Calculated surface energy and mean nearest-neighbour distance of films with (010) faces

Listed here are surface energy and mean nearest-neighbour distance for 13 films with (010) faces. They were obtained from calculations with SevenNet at the SevenNet-0 level.

| crystal | crystal structure | film | surface energy (J/m²) | mean nearest-neighbour distance (Å) |
|---|---|---|---|---|
| SnPb2SeS2(010) | Cm | 8.5 Å | 0.159 | 2.727 |
| MgCd2C3N6(010) | C2/m | 5.2 Å | 0.399 | 1.474 |
| GeSnO4(010) | Cmmm | 10.0 Å | 0.981 | 1.957 |
| LaYO3(010) | C2/m | 7.6 Å | 1.002 | 2.240 |
| ZrTiNbN3(010) | Imm2 | 6.6 Å | 1.123 | 2.139 |
| NbAs2(010) | C2/m | 5.1 Å | 1.246 | 2.568 |
| NiPd2IrGe2(010) | P2_1/m | 5.7 Å | 1.319 | 2.410 |
| TiVSi4(010) | Amm2 | 7.0 Å | 1.577 | 2.476 |
| Ti3CrN4(010) | C2/m | 5.9 Å | 2.107 | 1.950 |
| TaNb(010) | Cmmm | 9.3 Å | 2.358 | 2.784 |
| NbMo(010) | Cmmm | 13.8 Å | 2.378 | 2.755 |
| FeCoB2(010) | Amm2 | 5.7 Å | 2.509 | 1.933 |
| W5Mo(010) | Cmmm | 4.5 Å | 2.909 | 2.502 |

The mean nearest-neighbour distance and the surface energy show no consistent trend with respect to each other here. With almost equal mean nearest-neighbour distances, 2.476 Å for TiVSi4(010) and 2.502 Å for W5Mo(010), the two crystals differ clearly in surface energy, at 1.577 J/m² and 2.909 J/m². Of the crystals listed, TaNb(010) has the largest mean nearest-neighbour distance, at 2.784 Å, and MgCd2C3N6(010) the smallest, at 1.474 Å.